### Density, mean nearest-neighbour distance and net spin moment per atom across crystals that contain lithium, as calculated

Each of the 16 crystals that contain lithium in this table has its density, mean nearest-neighbour distance and net spin moment per atom from a PBEsol calculation run in VASP 6.6.1.

```
crystal     structure  density (g/cm³)  mean nearest-neighbour distance (Å)  net moment per atom (μB)
Li2MnF6          Cmmm             3.11                                 1.81                     0.333
Li2MnF6         P-31m             3.47                                 1.86                     0.333
Li2FeNiO4       I-4m2             4.90                                 1.91                     0.422
LiMn3CrO8         P-1             4.25                                 1.92                     0.000
Li2V3MnO8         R3m             4.20                                 1.92                     0.571
Li2CoNiO4        C2/m             5.02                                 1.94                     0.125
Li3Fe3PtO8       R-3m             5.78                                 2.04                     0.915
Li3PdOs3O8       R-3m             8.93                                 2.08                     0.212
Li2Fe2SbP        P4mm             5.17                                 2.41                     0.082
Li2VSeS          Cmm2             3.20                                 2.41                     0.489
LiCrS2          P-3m1             3.36                                 2.43                     0.750
LiMnCl3           R-3             2.83                                 2.47                     1.000
Li4In2CoCu        R3m             5.38                                 2.63                     0.028
LiDyPd4         F-43m             9.59                                 2.78                     0.791
LiHoSe2          R-3m             6.21                                 2.79                     0.978
LiMnSb2        P4/nmm             6.00                                 2.81                     0.000
```

There is no obvious trend linking mean nearest-neighbour distance to net spin moment per atom among these crystals. Li2FeNiO4 and LiMn3CrO8 have nearly the same mean nearest-neighbour distance, 1.91 Å and 1.92 Å, yet their net spin moments per atom differ clearly: 0.422 μB against 0.000 μB.